# Table of computed minimum direct gaps for crystals of space group P3_221 that contain oxygen

Calculations with HSE06@PBE in GPAW 26.7.0 provided the minimum direct gaps of the 8 crystals of space group P3_221 that contain oxygen collected in the following table. Prior to these calculations, the structures were relaxed with PBEsol. Unlike the other quantities, the mean atomic mass is determined by the formula alone and was not calculated.

| crystal | minimum direct gap (eV) | mean atomic mass (u) |
|---|---|---|
| AlBiO4 | 2.884 | 49.99 |
| AlSbO4 | 4.556 | 35.46 |
| AlAsO4 | 6.066 | 27.65 |
| HfO2 | 6.128 | 70.16 |
| AlPO4 | 7.702 | 20.33 |
| AlNO4 | 7.928 | 17.50 |
| SiO2 | 7.971 | 20.03 |
| CO2 | 8.774 | 14.67 |

The values of the minimum direct gap span the interval between 2.884 eV, found for AlBiO4, and 8.774 eV, found for CO2. As a rule, though with some deviations, the crystals whose minimum direct gap is larger are those whose mean atomic mass is lower. One deviation concerns HfO2 and AlSbO4. The minimum direct gap is larger for HfO2, at 6.128 eV against 4.556 eV, but the mean atomic mass of HfO2, 70.16 u, is higher than that of AlSbO4, 35.46 u.